Ran 15 crystals with the wurtzite structure in VASP with r2SCAN. The table lists the resulting lattice parameter c, shear modulus, longitudinal speed of sound and density.

\begin{tabular}{lrrrr}
\hline
crystal & c (Å) & shear modulus (GPa) & longitudinal speed of sound (km/s) & density (g/cm³) \\
\hline
PdS & 6.88 & 6.9 & 4.03 & 6.0 \\
PtSi & 6.83 & 11.1 & 3.68 & 9.6 \\
HgSe & 7.16 & 13.3 & 2.94 & 7.8 \\
HgTe & 7.63 & 13.4 & 2.74 & 7.6 \\
CdTe & 7.60 & 13.6 & 3.22 & 5.6 \\
HgS & 6.86 & 14.6 & 3.24 & 7.4 \\
CuO & 5.35 & 20.7 & 5.52 & 5.9 \\
MgS & 6.44 & 21.1 & 6.55 & 2.1 \\
LaN & 5.84 & 21.4 & 4.57 & 5.8 \\
BeTe & 6.59 & 42.2 & 4.81 & 5.0 \\
AlP & 6.35 & 50.6 & 8.21 & 2.3 \\
BeSe & 6.01 & 55.6 & 6.04 & 4.2 \\
InN & 5.73 & 56.9 & 5.60 & 6.8 \\
TaN & 6.10 & 78.8 & 5.45 & 12.5 \\
BN & 4.21 & 403.9 & 16.33 & 3.5 \\
\hline
\end{tabular}

Trend: higher longitudinal speed of sound, lower density. It holds for most rows, not all. TaN and CdTe go against this. Longitudinal speed of sound: 5.45 km/s for TaN, 3.22 km/s for CdTe. Density: 12.5 g/cm³ for TaN, 5.6 g/cm³ for CdTe. So TaN has the higher longitudinal speed of sound but the higher density. Another exception: InN against LaN. The longitudinal speed of sound of InN is higher, 5.60 km/s against 4.57 km/s. Its density is still higher, 6.8 g/cm³ against 5.8 g/cm³. The density of TaN is the highest here, 12.5 g/cm³. That of MgS is the lowest, 2.1 g/cm³.